The shear modulus, bulk modulus, elastic constant C11 and minimum direct gap of crystals of space group P-3m1 that contain sulfur

Below are the shear modulus, bulk modulus, elastic constant C11 and minimum direct gap of 9 crystals of space group P-3m1 that contain sulfur. None of these numbers comes from experiment. They were all calculated in VASP 6.6.1 at the PBE level.

```
crystal,shear modulus (GPa),bulk modulus (GPa),C11 (GPa),minimum direct gap (eV)
Mg3SO2,69.25,112.02,210.2,0.494
AlInCu2S4,18.34,65.62,83.8,1.278
ScGaAu2S4,20.55,65.39,76.7,0.828
MgCd2Se2S,33.31,64.58,110.3,0.948
CdSn2S3,23.19,59.60,91.5,0.275
CdPb2S3,22.34,58.63,85.3,0.835
MgPb2Se2S,27.62,53.27,84.3,0.656
BaNa2S2,20.54,34.16,60.6,2.954
K2BaS2,12.96,25.01,45.0,2.765
```

Start with the extremes. BaNa2S2 has the largest minimum direct gap in the table, at 2.954 eV. CdSn2S3 has the smallest, at 0.275 eV. The shear modulus and the minimum direct gap tend to move in opposite directions in this table. A crystal with a higher shear modulus will most often have a smaller minimum direct gap. A few may break the pattern.

Not every pair follows the trend. For MgCd2Se2S the shear modulus is 33.31 GPa and the minimum direct gap is 0.948 eV. For ScGaAu2S4 they are 20.55 GPa and 0.828 eV. So MgCd2Se2S has the higher shear modulus, but its minimum direct gap is larger. Look at one pair: ScGaAu2S4 and BaNa2S2. The shear modulus hardly differs (20.55 GPa, 20.54 GPa). The minimum direct gap differs a good deal (0.828 eV, 2.954 eV).